Calculations with PBE in GPAW 26.7.0 provide the Debye temperature, shear modulus, bulk modulus and elastic constant C44 of 10 crystals that contain mercury, which are given in the table below.

\begin{tabular}{lrrrrr}
\hline
crystal & structure & elastic Debye temperature (K) & shear modulus (GPa) & bulk modulus (GPa) & C44 (GPa) \\
\hline
CsHg2 & cubic Laves & 66.36 & 3.4 & 11 & 3 \\
Hg4TeSe2S & P3m1 & 140.89 & 13.0 & 41 & 11 \\
LiMg2Hg & Heusler & 274.00 & 27.2 & 43 & 47 \\
HgCdSe2 & P-4m2 & 159.97 & 14.3 & 44 & 21 \\
Zn2HgTeSe2 & P3m1 & 197.43 & 19.8 & 47 & 18 \\
HgTe & rock salt & 143.77 & 16.4 & 47 & 14 \\
CdHgS2 & P-4m2 & 188.33 & 16.6 & 52 & 25 \\
ZnCdHgS3 & P3m1 & 220.30 & 19.7 & 56 & 18 \\
ZnHgS2 & P6\_3mc & 224.87 & 21.7 & 58 & 20 \\
Zn2CdHgS4 & P3m1 & 242.45 & 21.9 & 59 & 19 \\
\hline
\end{tabular}

The Debye temperature ranges from 66.36 K for CsHg2 to 274.00 K for LiMg2Hg. On the whole, the crystals with the higher shear modulus are also those with the higher Debye temperature. An exception is Zn2HgTeSe2. Its shear modulus of 19.8 GPa exceeds the 19.7 GPa of ZnCdHgS3, but its Debye temperature, 197.43 K, is lower than that of ZnCdHgS3, 220.30 K. A mean Debye temperature of 221.26 K is found for the 4 crystals that contain zinc, compared with 162.22 K for the rest.